I ran PBEsol calculations in VASP for 14 crystals that contain mercury. The table gives the resulting elastic constant C33 and longitudinal speed of sound for each of them.

\begin{tabular}{lrrr}
\hline
crystal & structure & C33 (GPa) & longitudinal speed of sound (km/s) \\
\hline
MgHgO2 & P3m1 & 216 & 4.10 \\
Na2HgO2 & I4/mmm & 173 & 3.60 \\
HgCdSe2 & P4/mmm & 123 & 3.53 \\
Mg4ZnHgAs4 & P3m1 & 101 & 4.23 \\
MgCdHgS3 & P3m1 & 92 & 4.08 \\
MgHg2S3 & P3m1 & 88 & 3.70 \\
Cd3HgSe3S & R3m & 83 & 3.50 \\
Cu2HgGeTe4 & I-42m & 69 & 3.48 \\
GaCuHg2Te4 & I-4 & 62 & 3.21 \\
Mg2HgTe2Se & P3m1 & 62 & 3.35 \\
Hg2TeSe & I-42d & 57 & 2.86 \\
Hg4Te3Se & P-4m2 & 53 & 2.80 \\
K4HgAs2 & R-3m & 40 & 2.89 \\
Cs2HgS2O6 & R-3m & 34 & 3.00 \\
\hline
\end{tabular}

I see a tendency for elastic constant C33 and longitudinal speed of sound to go up together, with some exceptions. Not every pair fits. The longitudinal speed of sound of Na2HgO2 is lower than that of Mg4ZnHgAs4 (3.60 km/s against 4.23 km/s), although the elastic constant C33 of Na2HgO2 is higher (173 GPa against 101 GPa). I also find an exception in HgCdSe2 and MgCdHgS3. With a higher elastic constant C33 than MgCdHgS3 (123 GPa versus 92 GPa), HgCdSe2 still has a lower longitudinal speed of sound, 3.53 km/s versus 4.08 km/s. Among the 5 crystals that contain magnesium, the longitudinal speed of sound averages 3.89 km/s. The remaining crystals average 3.21 km/s. The longitudinal speed of sound ranges from 2.80 km/s for Hg4Te3Se up to 4.23 km/s for Mg4ZnHgAs4. These results do not show that every crystal here can be made, and a few exist only on paper.